# Ionisation energy, band gap and electron affinity in single layers

Listed here are 8 single layers with their ionisation energy, band gap and electron affinity, as calculated with rSCAN in VASP 6.6.1. Before these calculations I relaxed the crystal structures with a different method, PBEsol.

| crystal | ionisation energy (eV) | band gap (eV) | electron affinity (eV) |
|---|---|---|---|
| CdPO3 | 8.08 | 2.236 | 5.8 |
| HfSnS4 | 6.91 | 0.650 | 6.3 |
| ZnSnI4Br2 | 6.64 | 1.465 | 5.2 |
| Zr3Se2S4 | 6.28 | 0.994 | 5.3 |
| GaIn2Se3 | 6.17 | 2.112 | 4.1 |
| WMoS4 | 6.05 | 1.932 | 4.1 |
| NbReWMoS8 | 5.81 | 1.242 | 4.6 |
| Bi3SbTe6 | 5.42 | 1.146 | 4.3 |

The ionisation energy ranges from 5.42 eV for Bi3SbTe6 to 8.08 eV for CdPO3. Where one crystal has a larger electron affinity than another, its ionisation energy is usually higher too. The tendency does not hold for NbReWMoS8 and GaIn2Se3: with 4.6 eV the electron affinity of NbReWMoS8 is larger than the 4.1 eV of GaIn2Se3, while the ionisation energy of NbReWMoS8, 5.81 eV, is lower than that of GaIn2Se3, 6.17 eV.